The table holds 7 crystals of three elements with their Poisson's ratio, Debye temperature and formation energy, all calculated with MACE-MPA-0 using MACE.

<table>
<tr><th>crystal</th><th>structure</th><th>Poisson's ratio</th><th>elastic Debye temperature (K)</th><th>formation energy (eV/atom)</th></tr>
<tr><td>Ru2SiGe</td><td>Pmc2_1</td><td>0.2662</td><td>477.9</td><td>-0.419</td></tr>
<tr><td>In5AsP4</td><td>I-4m2</td><td>0.3197</td><td>264.9</td><td>-0.234</td></tr>
<tr><td>TiTaSi2</td><td>Pmm2</td><td>0.3209</td><td>329.9</td><td>-0.374</td></tr>
<tr><td>In3BN4</td><td>P-43m</td><td>0.3256</td><td>441.6</td><td>-0.011</td></tr>
<tr><td>HfCoSi</td><td>half-Heusler</td><td>0.3277</td><td>371.0</td><td>-0.665</td></tr>
<tr><td>Zr2SiN4</td><td>Imma</td><td>0.3278</td><td>534.8</td><td>-1.116</td></tr>
<tr><td>Zr3Ge4Sn</td><td>P-43m</td><td>0.4653</td><td>98.0</td><td>0.286</td></tr>
</table>

The formation energy of Zr3Ge4Sn, 0.286 eV/atom, is the highest formation energy here, while that of Zr2SiN4, -1.116 eV/atom, is the lowest formation energy. Crystals with a higher formation energy mostly have a lower Debye temperature, though not in every case. In3BN4 and TiTaSi2 do not fit the trend: formation energy -0.011 eV/atom against -0.374 eV/atom, yet Debye temperature 441.6 K against 329.9 K, so the Debye temperature of In3BN4 is higher. I split the table: the 4 crystals that contain silicon average -0.644 eV/atom in formation energy, the remaining ones 0.014 eV/atom.